Using Quantum ESPRESSO at the PBEsol level, we have calculated the formation energies of 8 crystals that contain tin. The results are collected in the table below. Values of the mean atomic mass are derived from the formula rather than from the calculations.

\begin{tabular}{lrrr}
\hline
crystal & structure & mean atomic mass (u) & formation energy (eV/atom) \\
\hline
Sr3Hf2SnO9 & P-3m1 & 58.8 & -3.070 \\
Ba2ScSnO6 & Fm-3m & 53.4 & -2.604 \\
ZrHfSn2O8 & P-1 & 52.9 & -2.614 \\
Sn4PbTe3S2 & I4mm & 112.9 & -0.322 \\
CuAgPdSn & Pm & 99.1 & -0.195 \\
Zn2GeSn2O8 & C2/m & 43.8 & -1.559 \\
CdRh2Sn & Heusler & 109.2 & -0.362 \\
BaSn2PbS6 & P4/mmm & 77.4 & -0.572 \\
\hline
\end{tabular}

CuAgPdSn shows the highest formation energy of the set (−0.195 eV/atom). At the other end lies Sr3Hf2SnO9, with −3.070 eV/atom. In broad terms, the formation energy tends to be higher where the mean atomic mass is higher. Sr3Hf2SnO9 and Zn2GeSn2O8 run counter to this tendency. The mean atomic mass of Sr3Hf2SnO9 (58.8 u) exceeds that of Zn2GeSn2O8 (43.8 u), whereas the formation energy of Sr3Hf2SnO9 (−3.070 eV/atom) is lower than that of Zn2GeSn2O8 (−1.559 eV/atom). A mean formation energy of −2.462 eV/atom is obtained for the 4 crystals that contain oxygen, as opposed to −0.363 eV/atom for the rest of the set.